Computed values of defect formation energy and density of states near the Fermi level for hydrogen interstitials

The table below lists the defect formation energy and density of states near the Fermi level of 11 hydrogen interstitials, all of which I calculated with PBE+D3(BJ) in GPAW.

| crystal | crystal structure | defect | defect formation energy (eV) | DOS within 0.4 eV of the Fermi level (states/eV per atom) |
|---|---|---|---|---|
| ReWMo2S8 | Pmm2 | H interstitial, cell of 25 atoms | 1.47 | 0.31 |
| SnO | P4/nmm | H interstitial, cell of 33 atoms | 1.25 | 0.07 |
| TiVI6 | P-31m | H interstitial, cell of 25 atoms | 0.95 | 0.63 |
| Hf2Te2SeS | P3m1 | H interstitial, cell of 25 atoms | 0.76 | 0.22 |
| TiSe2 | CdI2 type | H interstitial, cell of 28 atoms | 0.74 | 0.35 |
| Ti2Se3S | P3m1 | H interstitial, cell of 25 atoms | 0.69 | 0.34 |
| ZrTe2 | CdI2 type | H interstitial, −0.75% biaxial strain in the (0001) plane, cell of 28 atoms | 0.35 | 0.36 |
| VMoSe2S2 | P3m1 | H interstitial, cell of 25 atoms | -0.09 | 0.23 |
| NbMoS4 | P-6m2 | H interstitial, cell of 25 atoms | -0.46 | 0.27 |
| TaNbMo2S8 | P-6m2 | H interstitial, cell of 37 atoms | -0.51 | 0.28 |
| TaMoSe3S | P3m1 | H interstitial, cell of 25 atoms | -0.76 | 0.27 |

The defect formation energy and the density of states near the Fermi level do not seem to be related in any clear way here. The density of states near the Fermi level ranges from 0.07 states/eV per atom for the H interstitial in SnO to 0.63 states/eV per atom for the H interstitial in TiVI6.